### A table of longitudinal speed of sound, Debye temperature and Young's modulus for crystals that contain cobalt

Here we have 17 crystals that contain cobalt. For each one the table gives the longitudinal speed of sound, Debye temperature and Young's modulus. These are calculated values, from SevenNet-l3i5 runs in SevenNet.

| crystal | structure | longitudinal speed of sound (km/s) | elastic Debye temperature (K) | Young's modulus (GPa) |
|---|---|---|---|---|
| Fe3CoNi8 | Pmmm | 5.95 | 464.6 | 221.0 |
| Co3Cu2 | C2/m | 6.17 | 439.1 | 211.2 |
| MnFeCo6 | Fm-3m | 5.21 | 429.7 | 186.2 |
| Al6CoNi3Ru2 | Cmmm | 6.37 | 421.8 | 154.1 |
| CoW3Si6Ge2 | C2/m | 5.96 | 414.9 | 219.7 |
| Co2Ir | P-3m1 | 5.49 | 409.1 | 294.6 |
| CoCu | Cm | 5.71 | 400.1 | 174.6 |
| Co4SiGe3 | R3 | 5.38 | 378.6 | 150.4 |
| TaCo6W | P-6m2 | 5.57 | 362.7 | 210.3 |
| FeCoNiSi6 | Imm2 | 6.71 | 360.7 | 87.2 |
| MnFe2Co5Pd4 | Pmm2 | 5.20 | 357.9 | 161.9 |
| CoF2 | P4_2/mnm | 5.38 | 351.8 | 70.4 |
| Fe3Co2Pd5 | C2/m | 5.05 | 346.8 | 163.7 |
| CoPdGe2 | P2_1 | 3.99 | 220.1 | 63.3 |
| Co2NiCuSn4 | C2/m | 4.13 | 199.4 | 56.2 |
| CoAg4PdSn2 | Pm | 3.65 | 180.6 | 53.8 |
| InCoAu2Bi | P3m1 | 2.07 | 102.8 | 23.6 |

A rough rule holds in this set. A higher Debye temperature tends to come with a higher Young's modulus. Treat it as a tendency only. Here is a case that breaks the rule. Al6CoNi3Ru2 has a Debye temperature of 421.8 K, TaCo6W one of 362.7 K. So the Debye temperature is higher for Al6CoNi3Ru2. Its Young's modulus is 154.1 GPa, though, and that is lower than 210.3 GPa for TaCo6W.

The Debye temperature of TaCo6W is 362.7 K. That of FeCoNiSi6 is 360.7 K, almost the same. The Young's modulus values are 210.3 GPa and 87.2 GPa. These differ clearly. Start with the extremes. Co2Ir has the highest Young's modulus in the table, at 294.6 GPa. InCoAu2Bi has the lowest, at 23.6 GPa.